Below are calculated values for 11 crystals that contain iridium. The table gives the Poisson's ratio and shear modulus, computed with MACE-MPA-0 in MACE.

| crystal | structure | Poisson's ratio | shear modulus (GPa) |
|---|---|---|---|
| NiIrGe | Amm2 | 0.3901 | 50 |
| Fe5Rh4Ir | P4/m | 0.3710 | 57 |
| AlCoCuIr | F-43m | 0.3420 | 68 |
| PdPtIr2Si2Ge2 | Pm | 0.3274 | 68 |
| In3Ir2 | P-3m1 | 0.3247 | 47 |
| Al3CoNiIr | P3m1 | 0.3238 | 77 |
| TiPt2IrSi4 | Pm | 0.3234 | 65 |
| Sr2TiIrO6 | P4/mmm | 0.3102 | 74 |
| Al3NiIrRu | P3m1 | 0.3100 | 91 |
| IrO2 | Pa-3 | 0.3012 | 120 |
| NiIr | Fd-3m | 0.2981 | 136 |

The shear modulus and the Poisson's ratio tend to move in opposite directions. A higher shear modulus usually comes with a lower Poisson's ratio. An exception to the trend: Fe5Rh4Ir has a higher shear modulus than In3Ir2 (57 GPa against 47 GPa), but a higher Poisson's ratio (0.3710 against 0.3247). The shear modulus is highest for NiIr (136 GPa) and lowest for In3Ir2 (47 GPa).